### Point defects in crystals that contain aluminium: outward shift of the neighbours and maximum shift of a host atom

The table lists outward shift of the neighbours and maximum shift of a host atom for 7 point defects in crystals that contain aluminium, calculated with r2SCAN in VASP.

```
crystal      crystal structure                                             defect  mean outward shift of neighbours (Å)  max. shift of a host atom (Å)
NaAlSi                  P4/nmm                Al-on-Si antisite, cell of 24 atoms                                 -0.02                            0.1
TaNb3Al4O16               Immm  Nb-on-Al antisite (site 2 of 2), cell of 24 atoms                                  0.04                            0.2
AlGa3InSb5                 R3m         Ga vacancy (site 2 of 3), cell of 29 atoms                                 -0.23                            0.3
AlGa5Sb6                  C222  Sb-on-Ga antisite (site 1 of 3), cell of 24 atoms                                  0.24                            0.3
AlIn5As6                  P3m1         In vacancy (site 5 of 5), cell of 35 atoms                                 -0.32                            0.4
Al5InP6                   P3m1          P vacancy (site 5 of 6), cell of 47 atoms                                 -0.13                            0.4
Al2GaIn3Sb6               P3m1         In vacancy (site 1 of 3), cell of 35 atoms                                 -0.43                            0.5
```

Crystals with a larger outward shift of the neighbours tend to have a smaller maximum shift of a host atom. Against the trend, the Sb-on-Ga antisite in AlGa5Sb6, although its outward shift of the neighbours (0.24 Å) is larger than that of the Al-on-Si antisite in NaAlSi (-0.02 Å), has a maximum shift of a host atom of 0.3 Å, which is larger than the 0.1 Å of the Al-on-Si antisite in NaAlSi. Averaged over the 4 crystals that contain indium, the maximum shift of a host atom is 0.4 Å. Over the others it is 0.2 Å.